## Table of mean nearest-neighbour distance, work function and density of states near the Fermi level for films with (001) faces that contain carbon

Here are 13 films with (001) faces that contain carbon with their mean nearest-neighbour distance, work function and density of states near the Fermi level. The values were calculated with PBE, using VASP.

```
crystal          crystal structure                     film  mean nearest-neighbour distance (Å)  work function (eV)  DOS within 0.2 eV of the Fermi level (states/eV per atom)
ZrC(001)                 rock salt                    4.7 Å                               2.2108                3.12                                                      0.102
TiC(001)                 rock salt                   13.0 Å                               2.1263                4.52                                                      0.146
HfC(001)                         –   9 Å, Hf at the surface                               2.2732                3.92                                                      0.153
ZrHfC2(001)                      –   9 Å, Hf at the surface                               2.2887                4.01                                                      0.166
ZrNbC2(001)                      –   9 Å, Nb at the surface                               2.1817                3.94                                                      0.210
Hf3CN2(001)                 I4/mmm                   20.7 Å                               2.2507                2.33                                                      0.231
TiTa2C3(001)                  Immm                   14.1 Å                               2.1747                4.02                                                      0.311
Hf2Nb3C5(001)                    –  11 Å, Hf at the surface                               2.2062                3.26                                                      0.312
La2GeC3(001)                     –  13 Å, Ge at the surface                               1.9265                4.99                                                      0.377
La2BC3(001)                      –   13 Å, B at the surface                               1.7649                5.55                                                      0.437
Ta4Nb2V3C9(001)                  –  14 Å, Nb at the surface                               2.1317                3.68                                                      0.580
VC(001)                  rock salt                   14.6 Å                               2.0255                4.27                                                      0.598
CaC2(001)                     Cmcm                    4.8 Å                               1.7443                2.43                                                      0.825
```

As a rough guide, the crystals whose mean nearest-neighbour distance is larger are mostly the ones whose density of states near the Fermi level is lower. An example that does not fit is Hf3CN2(001), whose mean nearest-neighbour distance of 2.2507 Å is larger than the 2.1263 Å of TiC(001), while its density of states near the Fermi level, at 0.231 states/eV per atom, is higher than the 0.146 states/eV per atom of TiC(001). The mean nearest-neighbour distance is almost identical for La2BC3(001) and CaC2(001), at 1.7649 Å and 1.7443 Å. Their density of states near the Fermi level is not: 0.437 states/eV per atom for La2BC3(001) and 0.825 states/eV per atom for CaC2(001). CaC2(001) has the highest density of states near the Fermi level in the table, at 0.825 states/eV per atom. The lowest density of states near the Fermi level belongs to ZrC(001), at 0.102 states/eV per atom. The 3 crystals that contain zirconium have a mean density of states near the Fermi level of 0.159 states/eV per atom, the others one of 0.397 states/eV per atom.